Here are 10 crystals that contain gallium with their effective hole mass, minimum direct gap and effective electron mass. The values were calculated with PW91, using FLEUR. For the crystal structures, a relaxation with another method, PBE, was done first. The mean atomic mass is fixed by the formula, so it is not something the calculations produced.

```
crystal    structure  mean atomic mass (u)  hole mass (mₑ)  minimum direct gap (eV)  electron mass (mₑ)
YGaO3           R-3c                  41.3           1.181                      3.7                0.50
Sc5Ga2N7        R-3m                  33.0           0.659                      1.4                0.39
GaBP2            R3m                  35.6           0.276                      0.8                0.38
GaAl3N4        P-43m                  25.8           0.625                      3.3                0.35
YGa2N3         P-3m1                  45.1           0.689                      1.4                0.29
GaBP2          P-4m2                  35.6           0.245                      0.8                0.26
GaN        rock salt                  41.9           0.632                      2.4                0.22
GaN         wurtzite                  41.9           0.382                      1.7                0.16
AlGa2AsP2       P3m1                  50.5           0.173                      1.1                0.10
AlGa2As2P       P3m1                  57.9           0.143                      0.7                0.07
```

YGaO3 has the largest effective hole mass in the table, at 1.181 mₑ. The smallest effective hole mass belongs to AlGa2As2P, at 0.143 mₑ. The effective hole mass and the minimum direct gap mostly move together in this table, with a larger effective hole mass usually meaning a larger minimum direct gap.

The tendency does not hold for YGa2N3 and GaAl3N4. Although YGa2N3 has a larger effective hole mass (0.689 mₑ against 0.625 mₑ), its minimum direct gap (1.4 eV) is smaller than that of GaAl3N4 (3.3 eV). Averaged over the 4 crystals that contain phosphorus, the effective hole mass is 0.209 mₑ. For the remaining crystals the mean is 0.695 mₑ.